## Table: formation energy, mean nearest-neighbour distance and density of crystals of four elements

Below are 7 crystals of four elements. For each one, the table gives formation energy, mean nearest-neighbour distance and density. The values come from MACE-MPA-0+D3(BJ) calculations in MACE. Not all of these crystals need to exist in practice. Calculations like these do not settle that, and some are only on paper.

```
crystal            formation energy (eV/atom)  mean nearest-neighbour distance (Å)  density (g/cm³)
ZrHf2TiO8 (I-42m)                       -3.58                                1.980              7.8
SrCaTi2O6 (I-42m)                       -3.37                                2.071              4.6
LaTiAl2O6 (I-42m)                       -3.19                                1.968              5.6
La3YI4O4 (I4mm)                         -3.09                                2.679              6.0
CaZr2PbO6 (Amm2)                        -3.03                                2.125              6.1
La2HSe2I (Pmm2)                         -1.68                                2.685              5.7
ZrTiI2N2 (Pmm2)                         -1.46                                2.340              5.2
```

Compare formation energy and mean nearest-neighbour distance. In most cases, the crystal with the higher formation energy also has the larger mean nearest-neighbour distance. The tendency does not hold for LaTiAl2O6 and ZrHf2TiO8. The formation energy is -3.19 eV/atom for LaTiAl2O6 and -3.58 eV/atom for ZrHf2TiO8. The mean nearest-neighbour distance is 1.968 Å for LaTiAl2O6 and 1.980 Å for ZrHf2TiO8, so smaller for LaTiAl2O6.

The largest mean nearest-neighbour distance in the table belongs to La2HSe2I. The smallest belongs to LaTiAl2O6. La3YI4O4 and CaZr2PbO6 have nearly the same formation energy: -3.09 eV/atom and -3.03 eV/atom. Their mean nearest-neighbour distance differs clearly: 2.679 Å against 2.125 Å.